# Calculated degree of spin polarisation near the Fermi level, maximum atomic spin moment and density of states near the Fermi level of crystals that contain oxygen

The following table presents calculated values of the degree of spin polarisation near the Fermi level, maximum atomic spin moment and density of states near the Fermi level for 13 crystals that contain oxygen. The calculations were performed in SIESTA with PBEsol. Prior to these calculations, the crystal structures were relaxed with LDA. Whereas the other quantities were calculated, the mean atomic mass is fixed by the chemical formula.

| crystal | mean atomic mass (u) | degree of spin polarisation (%) | max. spin moment of an atom (μB) | DOS within 0.2 eV of the Fermi level (states/eV per atom) |
|---|---|---|---|---|
| TiVO4 (Cmmm) | 27 | 97.05 | 0.888 | 0.4 |
| NbVO4 (I-4m2) | 35 | 89.80 | 1.569 | 0.6 |
| SrCaVO4 (I4mm) | 35 | 81.64 | 0.713 | 0.3 |
| Sr2FeCoO6 (Fm-3m) | 39 | 62.64 | 2.609 | 0.4 |
| TiCrIn2O6 (P-6m2) | 43 | 31.90 | 2.925 | 0.2 |
| TiMnIn2O6 (P-6m2) | 43 | 12.41 | 3.273 | 0.3 |
| TiIn2FeO6 (P-6m2) | 43 | 33.78 | 3.788 | 0.3 |
| TiIn2CoO6 (P-6m2) | 43 | 61.62 | 1.121 | 0.3 |
| HfTiNbO6 (P3m1) | 46 | 94.20 | 0.495 | 0.4 |
| La2ScFeO6 (P4/mmm) | 47 | 75.58 | 2.139 | 0.4 |
| Ba2FeCoO6 (Fm-3m) | 49 | 58.70 | 2.617 | 0.5 |
| Sr2RuSnO6 (I4/m) | 49 | 99.33 | 1.311 | 0.5 |
| FeCoPb2O6 (Fm-3m) | 63 | 9.80 | 2.580 | 0.6 |

Among these crystals, the maximum atomic spin moment is largest for TiIn2FeO6 (3.788 μB) and smallest for HfTiNbO6 (0.495 μB). The degree of spin polarisation near the Fermi level and the maximum atomic spin moment tend to move in opposite directions: crystals with a higher degree of spin polarisation near the Fermi level mostly show a smaller maximum atomic spin moment. TiIn2FeO6 departs from this tendency: its degree of spin polarisation near the Fermi level is higher than that of FeCoPb2O6 (33.78 % against 9.80 %), yet its maximum atomic spin moment is larger (3.788 μB against 2.580 μB). A mean maximum atomic spin moment of 1.057 μB is found for the 3 crystals that contain vanadium, compared with 2.286 μB for the rest of the table.